### Gap between filled and empty levels, outward shift of the neighbours and maximum shift of a host atom of oxygen vacancies

Below are the gap between filled and empty levels, outward shift of the neighbours and maximum shift of a host atom of 7 oxygen vacancies. The values come from PBE+D3 calculations done in CP2K, not from measurement.

| crystal | crystal structure | defect | gap between filled and empty levels (eV) | mean outward shift of neighbours (Å) | max. shift of a host atom (Å) |
|---|---|---|---|---|---|
| GeO2 | P4_2/mnm | O vacancy, cell of 23 atoms | 1.120 | -0.04 | 0.1 |
| SnO2 | P4_2/mnm | O vacancy, cell of 23 atoms | 0.836 | -0.05 | 0.1 |
| SnO | – | O vacancy, sheet, cell of 35 atoms | 1.364 | -0.10 | 0.3 |
| SiGeSn2O8 | C2/m | O vacancy (next to 1 Ge, 1 Si and 1 Sn), cell of 35 atoms | 1.497 | -0.11 | 0.8 |
| Si2SnO6 | C2 | O vacancy (site 2 of 3), cell of 35 atoms | 2.960 | -0.24 | 0.4 |
| SiGeO4 | Pc | O vacancy (site 1 of 4), cell of 23 atoms | 4.350 | -0.26 | 0.6 |
| TeO2 | P4_32_12 | O vacancy, cell of 23 atoms | 1.313 | -0.29 | 0.3 |

The gap between filled and empty levels and the maximum shift of a host atom broadly follow each other in this table: where one is larger, the other is mostly larger. An example that does not fit is the O vacancy in Si2SnO6, whose gap between filled and empty levels (2.960 eV) is larger than that of the O vacancy in SiGeSn2O8 (1.497 eV), although its maximum shift of a host atom (0.4 Å) is smaller than that of the O vacancy in SiGeSn2O8 (0.8 Å). The mean maximum shift of a host atom is 0.6 Å among the 3 crystals that contain silicon and 0.2 Å among all others.